**Results for crystals that contain sulfur: density, maximum zone-centre phonon frequency without LO shift and mean nearest-neighbour distance**

The following table covers 10 crystals that contain sulfur. It shows their calculated density, maximum zone-centre phonon frequency without LO shift and mean nearest-neighbour distance, obtained with PET-OMat-S in UPET 0.3.1. These results come from calculations alone. They do not show that all of the crystals can be made, and some have only ever existed on paper.

```
crystal              density (g/cm³)  max. phonon at Γ, no LO shift (cm⁻¹)  mean nearest-neighbour distance (Å)
TiPbSO2 (P4/mmm)                 6.7                                 379.6                                 2.25
Sc2MnS4Cl2 (I4/mmm)              2.2                                 368.6                                 2.39
MgTiIn2S6 (R3)                   3.9                                 333.5                                 2.49
Ag2AuAsS4 (P-42m)                5.5                                 311.6                                 2.37
Ba2SbAsS6 (Fm-3m)                4.4                                 294.1                                 2.68
In2Cu2SeS3 (C2)                  4.9                                 292.1                                 2.39
Zn2TeS (P3m1)                    4.9                                 273.4                                 2.45
NaBiS2 (P4/mmm)                  5.3                                 254.0                                 2.77
HgSbS2 (R-3m)                    6.7                                 196.1                                 2.83
Pb6Te3SeS2 (P31m)                6.1                                 178.5                                 2.95
```

Of all the crystals here, TiPbSO2 has the highest maximum zone-centre phonon frequency without LO shift, with 379.6 cm⁻¹. The lowest maximum zone-centre phonon frequency without LO shift is found for Pb6Te3SeS2, with 178.5 cm⁻¹. Sorting the rows by maximum zone-centre phonon frequency without LO shift reveals a pattern. Crystals whose maximum zone-centre phonon frequency without LO shift is higher tend to have a mean nearest-neighbour distance that is smaller, though not in every case. MgTiIn2S6 and In2Cu2SeS3 go against this tendency. MgTiIn2S6 has the higher maximum zone-centre phonon frequency without LO shift of the two (333.5 cm⁻¹ and 292.1 cm⁻¹), but its mean nearest-neighbour distance of 2.49 Å is larger than that of In2Cu2SeS3, which is 2.39 Å.